This table gives calculated values of the electron affinity and band gap for 6 films with (10-10) faces, with every calculation done in GPAW 26.7.0 with local orbitals at the PBE level. These calculations start from crystal structures which had been relaxed with PBEsol beforehand.

```json
[
  {"crystal": "BN(10-10)", "crystal structure": "wurtzite", "film": "4.4 Å", "electron affinity (eV)": 1.114, "band gap (eV)": 4.567},
  {"crystal": "GaSb(10-10)", "crystal structure": "–", "film": "8 Å, Sb at the surface", "electron affinity (eV)": 3.807, "band gap (eV)": 0.580},
  {"crystal": "ScInN2(10-10)", "crystal structure": "R-3m", "film": "3.8 Å", "electron affinity (eV)": 3.946, "band gap (eV)": 0.443},
  {"crystal": "GaN(10-10)", "crystal structure": "wurtzite", "film": "11.0 Å", "electron affinity (eV)": 4.046, "band gap (eV)": 1.680},
  {"crystal": "Ga2SbAs(10-10)", "crystal structure": "–", "film": "8 Å, As at the surface", "electron affinity (eV)": 4.227, "band gap (eV)": 0.780},
  {"crystal": "Ga2SbP(10-10)", "crystal structure": "–", "film": "8 Å, P at the surface", "electron affinity (eV)": 4.530, "band gap (eV)": 0.692}
]
```

Of all the crystals in the table, BN(10-10) has the largest band gap at 4.567 eV, while ScInN2(10-10) has the smallest band gap at 0.443 eV. The band gap does not follow the electron affinity in any obvious pattern across this set of crystals. A mean band gap of 0.684 eV is found for the 3 crystals that contain antimony, against 2.230 eV for all the others.